Here we collect the net spin moment per atom and Fermi velocity of 7 crystals of three elements. Every value was calculated with r2SCAN, using GPAW. The crystal structures had been relaxed beforehand with PBE.

```
crystal,net moment per atom (μB),mean Fermi velocity (×10⁵ m/s)
CoBC (P-6m2),0.63,2.9
AlFeCo2 (Heusler),1.26,5.9
FeCo2Ge (Heusler),1.50,9.9
NiMoSi (half-Heusler),0.63,1.7
Zn2RhRu (Heusler),0.34,3.3
FeCo2Si (Heusler),1.50,9.2
AlFeNi2 (P4/mmm),0.98,3.7
```

- If you sort the crystals by Fermi velocity, the net spin moment per atom generally climbs along with it, if not at every single step.
- Not all crystals follow this pattern. The Fermi velocity is higher for Zn2RhRu (3.3 ×10⁵ m/s) than for NiMoSi (1.7 ×10⁵ m/s), whereas the net spin moment per atom of Zn2RhRu (0.34 μB) is smaller than that of NiMoSi (0.63 μB).
- Looking down the Fermi velocity column, the largest value belongs to FeCo2Ge (9.9 ×10⁵ m/s) and the smallest to NiMoSi (1.7 ×10⁵ m/s).